**Refractive index at 589 nm and median optical transition energy of crystals of three elements: calculated values**

In the table that follows, 9 crystals of three elements are listed together with their refractive index at 589 nm and median optical transition energy. These values were not measured but calculated, with r2SCAN (shifted to the RS-DDH gap) in VASP 6.6.1.

```
crystal         structure  refractive index at 589 nm  median optical transition energy (eV)
PbTiO3   cubic perovskite                         2.8                                   6.43
PbZrO3   cubic perovskite                         2.5                                   7.07
HfPbO3   cubic perovskite                         2.4                                   7.38
SnPbO3   cubic perovskite                         2.3                                   7.62
PbTiO3               P4mm                         2.4                                   7.98
KNbO3                 R3m                         2.1                                   8.70
KTaO3    cubic perovskite                         2.2                                   9.04
SrSnO3               Imma                         1.9                                  11.28
Mg2PN3             Cmc2_1                         1.9                                  11.52
```

For the 5 crystals that contain lead, the mean refractive index at 589 nm was 2.5. For the rest of the table it was 2.0. The refractive index at 589 nm and the median optical transition energy largely ran against each other: a higher refractive index at 589 nm usually came with a lower median optical transition energy. This did not hold for PbTiO3 (P4mm) and SnPbO3. The refractive index at 589 nm of PbTiO3 (P4mm) was higher (2.4 against 2.3), while its median optical transition energy was higher (7.98 eV against 7.62 eV).